# Calculated net spin moments per atom of crystals of space group P4/mmm

For 7 crystals of space group P4/mmm, we calculated the net spin moments per atom with WC, using ABINIT, and gathered the results in the table. The structures themselves were not relaxed in these calculations. That step had been done earlier with PBEsol. The mean atomic mass is simply worked out from the formula, not calculated like the other properties.

| crystal | mean atomic mass (u) | net moment per atom (μB) |
|---|---|---|
| CoPt | 127 | 1.1 |
| CoAg | 83 | 0.9 |
| CoPd | 83 | 1.1 |
| HfCrC2 | 64 | 0.4 |
| MnCo | 57 | 0.4 |
| MnGeS2 | 48 | 0.0 |
| CoSi | 44 | 0.2 |

Here mean atomic mass and net spin moment per atom go hand in hand. Where the mean atomic mass is higher, the net spin moment per atom is usually larger too. Not every crystal fits. MnGeS2 has a mean atomic mass of 48 u and CoSi one of 44 u, so the mean atomic mass of MnGeS2 is higher. Yet the net spin moment per atom of MnGeS2 is smaller: 0.0 μB against 0.2 μB.